The table below covers 11 crystals that contain sulfur. The maximum atomic spin moments in it were calculated with r2SCAN, using VASP. One thing to keep in mind: the structures were relaxed beforehand with a different method, PBE. The mean atomic mass isn't something we calculated. It follows directly from the formula.

| crystal | max. spin moment of an atom (μB) | mean atomic mass (u) |
|---|---|---|
| MgMnSO (Cm) | 4.31 | 31.83 |
| Mn4S3O3 (R32) | 4.25 | 36.39 |
| Sc2MnS4 (spinel) | 4.36 | 39.01 |
| Cr2S3 (R-3) | 3.11 | 40.03 |
| GaFe4S8 (F-43m) | 1.81 | 42.28 |
| LiCrSeS (R3m) | 3.11 | 42.49 |
| LaCrSO2 (P4/mmm) | 2.75 | 50.99 |
| VSn3S8 (R-3m) | 1.09 | 55.30 |
| TaNb2VS8 (Cmmm) | 1.85 | 56.18 |
| Fe3Bi3S8 (R-3m) | 3.61 | 75.07 |
| Co3Bi2S2 (C2/m) | 0.79 | 94.13 |

A crystal with a larger maximum atomic spin moment here usually has a lower mean atomic mass, though it isn't a strict rule. Against the trend, Fe3Bi3S8 has a larger maximum atomic spin moment than GaFe4S8, 3.61 μB against 1.81 μB, and a mean atomic mass that is higher, 75.07 u against 42.28 u. For the maximum atomic spin moment, the 3 crystals that contain manganese give a mean of 4.31 μB, and all the others a mean of 2.27 μB.